# Computed density of states near the Fermi level and substitution energy for a set of point defects in crystals that contain selenium

Each row of the table is one of 7 point defects in crystals that contain selenium, with its density of states near the Fermi level and substitution energy as obtained from r2SCAN+D3(BJ) calculations in VASP 6.6.1.

| crystal | crystal structure | defect | DOS within 0.4 eV of the Fermi level (states/eV per atom) | substitution energy (eV) |
|---|---|---|---|---|
| Nb2PdSe2S4 | C2/m | Au-doped, cell of 45 atoms | 0.18 | 1.1 |
| Hf2TeSeS2 | P3m1 | Lu-doped, cell of 24 atoms | 0.20 | -0.2 |
| ZrTiSe4 | P2/m | As-doped, cell of 24 atoms | 0.21 | 1.9 |
| PtSe2 | CdI2 type | Be-doped, cell of 27 atoms | 0.23 | 0.8 |
| TiSe2 | CdI2 type | La-doped, cell of 27 atoms | 0.24 | 0.2 |
| Hf3WSe8 | Pmm2 | Br-doped, cell of 24 atoms | 0.47 | -0.6 |
| Ta2Se | P4/nmm | Ti-doped, cell of 24 atoms | 0.48 | -1.2 |

Looking at the density of states near the Fermi level column, Ti-doped Ta2Se comes out on top with 0.48 states/eV per atom and Au-doped Nb2PdSe2S4 at the bottom with 0.18 states/eV per atom. As a general tendency, the density of states near the Fermi level and the substitution energy move in opposite directions: crystals whose density of states near the Fermi level is higher usually have a lower substitution energy. This does not hold for Be-doped PtSe2 and Lu-doped Hf2TeSeS2. Although Be-doped PtSe2 has the higher density of states near the Fermi level of the two (0.23 states/eV per atom against 0.20 states/eV per atom), its substitution energy is higher, at 0.8 eV against -0.2 eV.

The energies listed are those of neutral defects, with atoms added or removed by exchange with the pure elements.